For 7 crystals of space group P3m1 that contain carbon, the Fermi velocity and density of states near the Fermi level were calculated with PW91 using FLEUR, and the results are collected below. Crystal structures were taken from earlier PBE relaxations. The listed mean atomic mass derives from composition alone, not from the calculations.

```json
[
  {"crystal": "TaWC", "mean atomic mass (u)": 126, "mean Fermi velocity (×10⁵ m/s)": 6.560, "DOS within 0.2 eV of the Fermi level (states/eV per atom)": 0.34},
  {"crystal": "GeSnPbC", "mean atomic mass (u)": 103, "mean Fermi velocity (×10⁵ m/s)": 6.083, "DOS within 0.2 eV of the Fermi level (states/eV per atom)": 0.55},
  {"crystal": "HfTaCN", "mean atomic mass (u)": 96, "mean Fermi velocity (×10⁵ m/s)": 4.841, "DOS within 0.2 eV of the Fermi level (states/eV per atom)": 0.20},
  {"crystal": "HfNbCN", "mean atomic mass (u)": 74, "mean Fermi velocity (×10⁵ m/s)": 4.666, "DOS within 0.2 eV of the Fermi level (states/eV per atom)": 0.17},
  {"crystal": "HfTiCN", "mean atomic mass (u)": 63, "mean Fermi velocity (×10⁵ m/s)": 4.054, "DOS within 0.2 eV of the Fermi level (states/eV per atom)": 0.39},
  {"crystal": "TaSiC2", "mean atomic mass (u)": 58, "mean Fermi velocity (×10⁵ m/s)": 3.222, "DOS within 0.2 eV of the Fermi level (states/eV per atom)": 0.50},
  {"crystal": "NbRuCN", "mean atomic mass (u)": 55, "mean Fermi velocity (×10⁵ m/s)": 2.993, "DOS within 0.2 eV of the Fermi level (states/eV per atom)": 0.64}
]
```

The ranking by Fermi velocity matches the ranking by mean atomic mass without exception.